Grüneisen parameter and Poisson's ratio of crystals of the Cu3Au type that contain ruthenium

This table holds Grüneisen parameter and Poisson's ratio for 7 crystals of the Cu3Au type that contain ruthenium, each obtained from PET-OMAD-S calculations run in UPET.

```
crystal,Grüneisen parameter at 300 K,Poisson's ratio
PdRu3,2.749,0.2568
Pd3Ru,2.726,0.3066
Ir3Ru,2.544,0.2144
Pt3Ru,2.529,0.3192
IrRu3,2.506,0.2125
PtRu3,2.506,0.2324
TaRu3,2.296,0.3130
```

The Grüneisen parameter ranges from 2.296 for TaRu3 to 2.749 for PdRu3. Grüneisen parameter and Poisson's ratio look unrelated across these entries.